# A computational survey of maximum gap near the Fermi level, distance to the site's neighbours and maximum atomic spin moment in carbon-doped crystals

We report the maximum gap near the Fermi level, distance to the site's neighbours and maximum atomic spin moment of 7 carbon-doped crystals, calculated at the PBEsol level with the unnamed code.

```json
[
  {"crystal": "Ta2O5", "crystal structure": "Cmmm", "defect": "C-doped, cell of 28 atoms", "max. gap near the Fermi level (eV)": 0.606, "mean distance to neighbours (Å)": 2.083, "max. spin moment of an atom (μB)": 1.0},
  {"crystal": "Li4HN", "crystal structure": "I4_1/a", "defect": "C-doped, cell of 24 atoms", "max. gap near the Fermi level (eV)": 0.978, "mean distance to neighbours (Å)": 2.144, "max. spin moment of an atom (μB)": 0.5},
  {"crystal": "SiGe5N8", "crystal structure": "I-4", "defect": "C-doped, cell of 28 atoms", "max. gap near the Fermi level (eV)": 0.971, "mean distance to neighbours (Å)": 1.889, "max. spin moment of an atom (μB)": 0.4},
  {"crystal": "MgGeN2", "crystal structure": "Pna2_1", "defect": "C-doped, cell of 32 atoms", "max. gap near the Fermi level (eV)": 1.820, "mean distance to neighbours (Å)": 2.061, "max. spin moment of an atom (μB)": 0.4},
  {"crystal": "ScAlN2", "crystal structure": "P3m1", "defect": "C-doped, cell of 36 atoms", "max. gap near the Fermi level (eV)": 2.523, "mean distance to neighbours (Å)": 2.046, "max. spin moment of an atom (μB)": 0.4},
  {"crystal": "NaLiAsPN4", "crystal structure": "I-4", "defect": "C-doped, cell of 32 atoms", "max. gap near the Fermi level (eV)": 2.732, "mean distance to neighbours (Å)": 1.812, "max. spin moment of an atom (μB)": 0.3},
  {"crystal": "BN", "crystal structure": "–", "defect": "C-doped, sheet, cell of 32 atoms", "max. gap near the Fermi level (eV)": 3.515, "mean distance to neighbours (Å)": 1.509, "max. spin moment of an atom (μB)": 0.2}
]
```

The maximum atomic spin moment is largest for C-doped Ta2O5, at 1.0 μB, and smallest for C-doped BN, at 0.2 μB. On the whole, the data show a positive tendency, with a larger distance to the site's neighbours mostly found alongside a larger maximum atomic spin moment. C-doped Ta2O5 and C-doped Li4HN run counter to this tendency. The maximum atomic spin moment of C-doped Ta2O5 (1.0 μB) exceeds that of C-doped Li4HN (0.5 μB), whereas the distance to the site's neighbours of C-doped Ta2O5 (2.083 Å) is smaller than that of C-doped Li4HN (2.144 Å).